**Calculated maximum shift of a host atom, defect formation energy and outward shift of the neighbours for point defects in crystals that contain selenium**

This table covers maximum shift of a host atom, defect formation energy and outward shift of the neighbours for 7 point defects in crystals that contain selenium. The numbers come from calculations. They were run in VASP 6.6.1 with PBE.

| crystal | crystal structure | defect | max. shift of a host atom (Å) | defect formation energy (eV) | mean outward shift of neighbours (Å) |
|---|---|---|---|---|---|
| ZnCr2Se4 | spinel | Se vacancy, cell of 27 atoms | 0.654 | 2.8 | 0.26 |
| CdSe | rock salt | Cd vacancy, cell of 31 atoms | 0.200 | 1.9 | 0.14 |
| Sb4Te5Se | Cm | Te-on-Sb antisite (site 3 of 4), cell of 30 atoms | 0.391 | 0.9 | 0.05 |
| Nb4GaSe8 | F-43m | Ga-on-Nb antisite, cell of 26 atoms | 0.147 | 1.4 | 0.01 |
| NiAsSe | P2_13 | Ni-on-As antisite, cell of 24 atoms | 0.242 | 1.6 | 0.00 |
| CdHgSeS | R3m | S-on-Se antisite, cell of 28 atoms | 0.100 | 0.1 | -0.09 |
| Cs2Se5 | P2_12_12_1 | Se vacancy (site 5 of 5), cell of 27 atoms | 1.197 | -0.7 | -0.99 |

Among these crystals, the Se vacancy in ZnCr2Se4 has the largest outward shift of the neighbours. The Se vacancy in Cs2Se5 has the smallest one. A larger outward shift of the neighbours mostly goes with a higher defect formation energy. The link is not strict. The Te-on-Sb antisite in Sb4Te5Se and the Ni-on-As antisite in NiAsSe break this trend. The Te-on-Sb antisite in Sb4Te5Se has the larger outward shift of the neighbours of the two, 0.05 Å against 0.00 Å. Yet its defect formation energy is lower: 0.9 eV against 1.6 eV. The defect energies are for neutral defects. The reference for exchanged atoms is the pure elements.